## Computed values of elastic constant C13 and Young's modulus for crystals of space group P3m1

This table gives calculated values of the elastic constant C13 and Young's modulus for 18 crystals of space group P3m1, with every calculation done in MACE at the MACE-MPA-0 level.

```json
[
  {"crystal": "LaYTe3", "C13 (GPa)": 33, "Young's modulus (GPa)": 28},
  {"crystal": "Cd3TeSeS", "C13 (GPa)": 26, "Young's modulus (GPa)": 36},
  {"crystal": "Mg2Cd2TeS3", "C13 (GPa)": 32, "Young's modulus (GPa)": 39},
  {"crystal": "Mg6TeSe3S2", "C13 (GPa)": 32, "Young's modulus (GPa)": 44},
  {"crystal": "Zn4Te2SeS", "C13 (GPa)": 28, "Young's modulus (GPa)": 54},
  {"crystal": "GaInP2", "C13 (GPa)": 39, "Young's modulus (GPa)": 82},
  {"crystal": "MgZn4CuO6", "C13 (GPa)": 95, "Young's modulus (GPa)": 94},
  {"crystal": "Y6AlGaN8", "C13 (GPa)": 83, "Young's modulus (GPa)": 96},
  {"crystal": "CoNiWSi6", "C13 (GPa)": 141, "Young's modulus (GPa)": 115},
  {"crystal": "Ga2CO", "C13 (GPa)": 69, "Young's modulus (GPa)": 131},
  {"crystal": "InCoNi2Sb", "C13 (GPa)": 58, "Young's modulus (GPa)": 134},
  {"crystal": "Fe2Co3Ni", "C13 (GPa)": 84, "Young's modulus (GPa)": 146},
  {"crystal": "VAlC2", "C13 (GPa)": 81, "Young's modulus (GPa)": 152},
  {"crystal": "Al3CoNiCu", "C13 (GPa)": 91, "Young's modulus (GPa)": 171},
  {"crystal": "CoNi2Pd", "C13 (GPa)": 112, "Young's modulus (GPa)": 214},
  {"crystal": "ZrTiWN3", "C13 (GPa)": 223, "Young's modulus (GPa)": 224},
  {"crystal": "Ti2TaCN2", "C13 (GPa)": 129, "Young's modulus (GPa)": 241},
  {"crystal": "TiCr3Mo4N8", "C13 (GPa)": 236, "Young's modulus (GPa)": 434}
]
```

At 434 GPa, the Young's modulus of TiCr3Mo4N8 is the highest in the table, whereas LaYTe3 has the lowest Young's modulus, with 28 GPa. Crystals with a higher elastic constant C13 tend to have a higher Young's modulus as well, although this is a general tendency and not a strict rule. An example that breaks the trend is MgZn4CuO6, whose elastic constant C13 of 95 GPa is higher than the 58 GPa of InCoNi2Sb, but whose Young's modulus of 94 GPa is lower than the 134 GPa of InCoNi2Sb. The mean Young's modulus of the other crystals is 102 GPa, while the 3 that contain titanium reach a mean of 300 GPa.